**Worked example: minimum direct gaps of crystals that contain indium**

Let us work through a set of 9 crystals that contain indium. Their minimum direct gaps were calculated with SIESTA 5.4.2 at the BLYP level and are listed below. All crystal structures were first relaxed with r2SCAN, and the calculations were then done on those structures. One column is different: the mean atomic mass is simply taken from the formula of each crystal.

| crystal | structure | mean atomic mass (u) | minimum direct gap (eV) |
|---|---|---|---|
| InS | Pnnm | 73 | 1.724 |
| YIn2N3 | C2/c | 60 | 1.047 |
| TaInO4 | P2/c | 60 | 3.789 |
| In2O3 | Pbcn | 56 | 1.009 |
| Ga3In2N5 | R3m | 51 | 0.347 |
| GaInO3 | R-3 | 47 | 1.901 |
| Al3GaIn4N8 | P3m1 | 45 | 0.752 |
| YSc6InN8 | C2/m | 37 | 0.492 |
| Al5InN6 | P4/mmm | 28 | 3.488 |

The largest minimum direct gap in the table belongs to TaInO4 (3.789 eV). The smallest belongs to Ga3In2N5 (0.347 eV). The minimum direct gap and the mean atomic mass do not seem to follow each other here in any clear way.